Computed volume per atom, shear modulus and density for a set of crystals of space group Cm that contain sulfur

The following table gives calculated values for the volume per atom, shear modulus and density of 10 crystals of space group Cm that contain sulfur. The calculations were carried out in MACE 0.3.16 with MACE-MPA-0. Only the mean atomic mass is not a calculated quantity here, as it follows from the formula.

\begin{tabular}{lrrrr}
\hline
crystal & volume per atom (Å³) & shear modulus (GPa) & density (g/cm³) & mean atomic mass (u) \\
\hline
AlGa2InS6 & 20.7 & 27 & 3.8 & 47 \\
Pt4Se3S5 & 22.0 & 23 & 7.4 & 98 \\
Mg2ZnCdS4 & 23.1 & 20 & 3.2 & 44 \\
TiSn3Se2S6 & 23.9 & 21 & 4.4 & 63 \\
HfSn3Se2S6 & 25.0 & 21 & 4.9 & 74 \\
ZrSn3Se2S6 & 25.1 & 20 & 4.4 & 66 \\
Sn4TeSe2S5 & 26.3 & 21 & 4.8 & 77 \\
Mg5CdSe4S2 & 26.3 & 17 & 3.2 & 51 \\
Mg3Hg3Se4S2 & 27.8 & 15 & 5.3 & 88 \\
Mg5HgTe2Se3S & 29.4 & 15 & 4.0 & 71 \\
\hline
\end{tabular}

Broadly speaking, the volume per atom decreases as the shear modulus increases in this set, so that a higher shear modulus generally means a smaller volume per atom. The tendency does not hold for every pair. Compare Sn4TeSe2S5 and Mg2ZnCdS4: Sn4TeSe2S5 has the higher shear modulus (21 GPa against 20 GPa), while its volume per atom is larger (26.3 Å³ against 23.1 Å³). The series TiSn3Se2S6 21 GPa, ZrSn3Se2S6 20 GPa, HfSn3Se2S6 21 GPa is instructive. Only one element changes, moving down a group of the periodic table, but the shear modulus does not change in one direction throughout.